Overview of the lattice parameter a and density of crystals with the zinc-blende structure

I computed the lattice parameter a and density of 11 crystals with the zinc-blende structure at the optPBE-vdW level with VASP, and the table below summarizes the values. The column with the mean atomic mass is determined by the formula of each crystal rather than by the calculations.

| crystal | a (Å) | mean atomic mass (u) | density (g/cm³) |
|---|---|---|---|
| GaSb | 6.24 | 96 | 5.230 |
| InP | 5.98 | 73 | 4.525 |
| BAs | 4.84 | 43 | 5.020 |
| SiC | 4.39 | 20 | 3.150 |
| GaF | 5.69 | 44 | 3.205 |
| HgTe | 6.69 | 164 | 7.288 |
| HgSe | 6.30 | 140 | 7.420 |
| GaAs | 5.78 | 72 | 4.987 |
| HgS | 6.03 | 116 | 7.039 |
| BeTe | 5.69 | 68 | 4.914 |
| GaP | 5.52 | 50 | 3.968 |

HgTe has the largest lattice parameter a in the table, at 6.69 Å, while the smallest lattice parameter a, 4.39 Å, belongs to SiC. Crystals with a higher mean atomic mass tend to have a larger lattice parameter a as well, although the trend is not without exceptions. The tendency does not hold for HgS and GaSb. The mean atomic mass of HgS is higher (116 u, against 96 u for GaSb). Its lattice parameter a is smaller (6.03 Å, against 6.24 Å). The lattice parameter a increases monotonically along GaP 5.52 Å, GaAs 5.78 Å, GaSb 6.24 Å, where only one element changes down a group.